For 7 single layers I calculated the minimum direct gap, ionisation energy and electron affinity with PBE, using VASP, and collected the results below.

```
crystal  minimum direct gap (eV)  ionisation energy (eV)  electron affinity (eV)
In2Te3                      0.73                    4.91                     4.2
ZnHgI4                      1.99                    6.29                     4.3
Bi2SeS2                     1.38                    5.10                     3.8
V2Sn3O8                     2.18                    5.64                     3.5
TiSnF8                      3.90                   10.71                     6.8
ZnSnI4                      1.76                    5.61                     4.0
GaAgBr4                     1.47                    6.18                     4.7
```

On the whole, ionisation energy goes up with minimum direct gap: where the minimum direct gap is larger, the ionisation energy tends to be higher too. V2Sn3O8 and ZnHgI4 go against this. V2Sn3O8 has the larger minimum direct gap of the two (2.18 eV against 1.99 eV), yet its ionisation energy is lower: 5.64 eV against 6.29 eV. The largest minimum direct gap belongs to TiSnF8 (3.90 eV), the smallest to In2Te3 (0.73 eV). Splitting the table: 3 crystals contain tin, and their mean minimum direct gap is 2.61 eV, against 1.39 eV for the remaining ones.